Crystals with the fcc structure: elastic constant C44, Grüneisen parameter, elastic constant C12 and longitudinal speed of sound

We calculate the elastic constant C44, Grüneisen parameter, elastic constant C12 and longitudinal speed of sound of 13 crystals with the fcc structure with PET-OMAD-S, using UPET, and collect the values in the table below.

```
crystal  C44 (GPa)  Grüneisen parameter at 300 K  C12 (GPa)  longitudinal speed of sound (km/s)
Fe           243.5                         2.622        204                               7.743
Ru           237.5                         2.472        218                               6.913
Rh           200.7                         2.365        176                               6.355
Re           164.6                         3.270        285                               5.158
Pd            65.6                         2.966        199                               4.526
Pt            53.6                         2.796        247                               3.827
Ag            53.4                         2.369         95                               3.930
Al            42.7                         1.837         61                               6.884
Y             30.4                         1.015         26                               3.753
Au            22.6                         3.353        153                               3.089
Ca            15.0                         1.117         15                               4.186
Pb            12.6                         2.692         36                               2.083
Sr            11.8                         1.046         10                               2.683
```

The elastic constant C12 ranges from 10 GPa for Sr to 285 GPa for Re. The elastic constant C44 and the elastic constant C12 largely go together: a higher elastic constant C44 usually comes with a higher elastic constant C12. The tendency does not hold for Fe and Re. With 243.5 GPa against 164.6 GPa, Fe has the higher elastic constant C44, yet its elastic constant C12 is lower: 204 GPa against 285 GPa. Pt and Ag have nearly the same elastic constant C44, 53.6 GPa and 53.4 GPa, but their elastic constant C12 differs clearly: 247 GPa against 95 GPa.